The table lists the outward shift of the neighbours and defect formation energy of 15 point defects in crystals that contain carbon, calculated with PET-OMat-S in UPET 0.3.1.

| crystal | crystal structure | defect | mean outward shift of neighbours (Å) | defect formation energy (eV) |
|---|---|---|---|---|
| LaNi2B2C | I4/mmm | C vacancy, cell of 29 atoms | 0.3 | 0.952 |
| Ge3C | P3m1 | Ge-on-C antisite (site 1 of 2), cell of 32 atoms | 0.3 | 0.933 |
| Si4SnC5 | P3m1 | Si-on-C antisite (site 4 of 5), cell of 40 atoms | 0.2 | 3.352 |
| SiC4 | R3m | C vacancy (site 4 of 8), cell of 39 atoms | 0.2 | 5.245 |
| Zr3CN2 | P-3m1 | Zr vacancy (next to 6 N), cell of 23 atoms | 0.1 | 3.650 |
| Al3InC3 | P-6m2 | C vacancy (5-fold site), cell of 27 atoms | 0.1 | 1.019 |
| ZrTaC2 | P4/mmm | C vacancy (next to 2 Ta and 4 Zr), cell of 31 atoms | 0.1 | 0.917 |
| TaWSi2C4 | P3m1 | Ta vacancy, cell of 31 atoms | 0.0 | 3.168 |
| TaNbCN | R3m | Nb vacancy, cell of 27 atoms | 0.0 | 2.041 |
| Ti3WC2 | Ima2 | C vacancy (next to 4 Ti and 2 W), cell of 23 atoms | 0.0 | 2.487 |
| Mn3W3C | Fd-3m | Mn vacancy (12-fold site), cell of 27 atoms | 0.0 | 1.832 |
| Nb2VCN2 | I4/mmm | N vacancy, cell of 29 atoms | 0.0 | 1.614 |
| SnC | I-4m2 | C vacancy, −1.5% biaxial strain in the (001) plane, cell of 31 atoms | -0.1 | 1.746 |
| Si5Ge2C3 | R3m | C-on-Si antisite (site 5 of 5), cell of 30 atoms | -0.2 | 4.192 |
| Si2Ge3C | P3m1 | C vacancy, cell of 23 atoms | -0.2 | -1.504 |

Here the defect formation energy and the outward shift of the neighbours do not vary together in any recognizable way. The C vacancy in SiC4 has the highest defect formation energy in the table (5.245 eV). The lowest defect formation energy is found for the C vacancy in Si2Ge3C (-1.504 eV).

The defects are neutral, and their energies refer to atoms exchanged with the pure elements.